Mean nearest-neighbour distance and surface energy for films that contain manganese

Covered here: 21 films that contain manganese, each with its mean nearest-neighbour distance and surface energy as calculated by PET-OMat-S in UPET 0.3.1.

```
crystal,crystal structure,film,mean nearest-neighbour distance (Å),surface energy (J/m²)
Mn2B(100),I4/mcm,10.0 Å,2.133,3.6
MnNi3(111),Cu3Au type,6.2 Å,2.489,2.1
TiMnRhGe(110),F-43m,6.3 Å,2.535,1.8
MnPtSb(110),half-Heusler,4.3 Å,2.570,1.0
MnFeCoNi(110),Pmm2,4.0 Å,2.344,2.1
MnCoGe(11-20),P6_3/mmc,4.0 Å,2.479,1.5
MnFeCo(100),I4mm,5.6 Å,2.408,2.5
MnPt3(111),Cu3Au type,6.8 Å,2.736,1.6
Mn8N(111),Fm-3m,4.1 Å,1.966,2.5
MnNiTe2(11-20),R-3m,5.7 Å,2.609,0.5
MnNi2Sb(110),Heusler,4.2 Å,2.508,1.0
MnIrB4(110),Pmm2,4.8 Å,1.809,1.7
Mn2As(100),P4/nmm,5.3 Å,2.451,1.3
Mn2P(10-10),P-62m,5.2 Å,2.301,1.9
MnFeNiPd(100),Ama2,6.5 Å,2.522,1.6
MnAl(110),P4/mmm,15.5 Å,2.608,1.8
Ba2TiMnSb4(100),I-4m2,8.9 Å,2.948,0.5
Mn2Fe3(010),Fmmm,7.8 Å,2.398,2.4
MnW(010),Cmmm,6.4 Å,2.552,2.8
NbMnB2(010),Amm2,6.4 Å,1.965,3.1
MnAu4(110),I4/m,4.6 Å,2.732,0.9
```

Mean surface energy: 0.8 J/m² for the 3 crystals that contain antimony, 2.0 J/m² for the others. In general, a higher surface energy goes with a smaller mean nearest-neighbour distance in this table. MnW(010) and MnIrB4(110) run against this tendency: MnW(010) has the higher surface energy of the two (2.8 J/m² against 1.7 J/m²), yet its mean nearest-neighbour distance is larger (2.552 Å against 1.809 Å). MnAl(110) is another exception: its surface energy is higher than that of Mn2As(100) (1.8 J/m² vs. 1.3 J/m²), yet its mean nearest-neighbour distance is larger (2.608 Å vs. 2.451 Å).